The table summarizes the c-axis lattice thermal conductivity at 300 K, elastic constant C13 and elastic constant C11 computed for 10 crystals of space group P3m1, using the PET-MAD-S 1.6 method as implemented in UPET.

```
crystal	c-axis lattice thermal conductivity at 300 K (W/(m K))	C13 (GPa)	C11 (GPa)
Al2BSbP2	37.38	37.2	162.1
Si5Ge	49.51	40.1	163.9
MgZnSe2	13.32	33.3	83.2
GaIn5P6	32.87	34.4	111.9
Mg3Zn3Se2S4	7.79	39.5	96.2
Al6SbAs3P2	16.40	32.5	122.5
ScAl5N6	39.92	104.9	340.5
Si11Sn	15.85	36.5	150.2
ScAlAs2	4.45	48.4	86.4
GaIn5Sb6	8.69	23.5	74.4
```

In most cases, the c-axis lattice thermal conductivity at 300 K is higher where the elastic constant C11 is higher. An exception is provided by Mg3Zn3Se2S4 and MgZnSe2: Mg3Zn3Se2S4 has the higher elastic constant C11 (96.2 GPa against 83.2 GPa), yet its c-axis lattice thermal conductivity at 300 K is lower (7.79 W/(m K) against 13.32 W/(m K)). With 49.51 W/(m K), the c-axis lattice thermal conductivity at 300 K of Si5Ge is the highest in the set. The lowest c-axis lattice thermal conductivity at 300 K, 4.45 W/(m K), is calculated for ScAlAs2. Calculations of this kind do not indicate whether all of the listed crystals can be prepared, and some have been proposed only in theory.